Results for crystals of four elements: mean nearest-neighbour distance and density

This page collects calculated mean nearest-neighbour distance and density for 7 crystals of four elements. The calculations used PET-OMat-S as implemented in UPET 0.3.1.

| crystal | mean nearest-neighbour distance (Å) | density (g/cm³) |
|---|---|---|
| MgV2SnO8 (Amm2) | 1.872 | 4.09 |
| BaGaCuH6 (F-43m) | 1.969 | 4.29 |
| HfSi2GeO8 (Pmmm) | 1.861 | 6.17 |
| TaNbSi2C4 (P3m1) | 1.971 | 6.29 |
| V2Co2SiSn (P-4m2) | 2.411 | 6.88 |
| MnFeNi3Pd3 (Pmm2) | 2.598 | 9.62 |
| Ta5Cr3Al2C6 (P3m1) | 2.221 | 10.30 |

The density is highest for Ta5Cr3Al2C6 and lowest for MgV2SnO8, with values of 10.30 g/cm³ and 4.09 g/cm³. Sorting by density roughly sorts by mean nearest-neighbour distance too: a higher density mostly goes with a larger mean nearest-neighbour distance. The tendency does not hold for HfSi2GeO8 and MgV2SnO8. With a density of 6.17 g/cm³ against 4.09 g/cm³, HfSi2GeO8 still has a mean nearest-neighbour distance of 1.861 Å, which is smaller than the 1.872 Å of MgV2SnO8.